Work function and maximum atomic spin moment across films with (001) faces

The table below lists work function and maximum atomic spin moment for 13 films with (001) faces, all calculated with PBEsol in the unnamed plane-wave code.

<table>
<tr><th>crystal</th><th>crystal structure</th><th>film</th><th>work function (eV)</th><th>max. spin moment of an atom (μB)</th></tr>
<tr><td>CrCoSi2(001)</td><td>P2_1</td><td>13.6 Å</td><td>4.0</td><td>2.480</td></tr>
<tr><td>Fe2As(001)</td><td>P4/nmm</td><td>5.8 Å</td><td>4.2</td><td>2.379</td></tr>
<tr><td>Mg4VO5(001)</td><td>I4/m</td><td>8.5 Å</td><td>1.8</td><td>2.261</td></tr>
<tr><td>AlGa2Fe4(001)</td><td>–</td><td>10 Å, Ga at the surface</td><td>4.1</td><td>2.167</td></tr>
<tr><td>Fe2MoB4(001)</td><td>Immm</td><td>6.2 Å</td><td>4.7</td><td>1.450</td></tr>
<tr><td>FeCoMoB4(001)</td><td>–</td><td>12 Å, Fe at the surface</td><td>4.7</td><td>1.448</td></tr>
<tr><td>CoRu(001)</td><td>Cmcm</td><td>5.9 Å</td><td>5.2</td><td>1.333</td></tr>
<tr><td>TaFe2MoSi4(001)</td><td>–</td><td>9 Å, Ta at the surface</td><td>3.6</td><td>0.901</td></tr>
<tr><td>ZrTiCo(001)</td><td>–</td><td>10 Å, Zr at the surface</td><td>4.0</td><td>0.852</td></tr>
<tr><td>LiCu2F5(001)</td><td>Cmcm</td><td>9.7 Å</td><td>7.4</td><td>0.714</td></tr>
<tr><td>GaMo4S8(001)</td><td>F-43m</td><td>14.5 Å</td><td>5.0</td><td>0.055</td></tr>
<tr><td>Ti3O5(001)</td><td>–</td><td>10 Å, Ti at the surface</td><td>3.2</td><td>0.000</td></tr>
<tr><td>Al3Fe2(001)</td><td>I4/mmm</td><td>7.1 Å</td><td>3.3</td><td>0.000</td></tr>
</table>

There is no obvious pattern linking maximum atomic spin moment to work function among these crystals.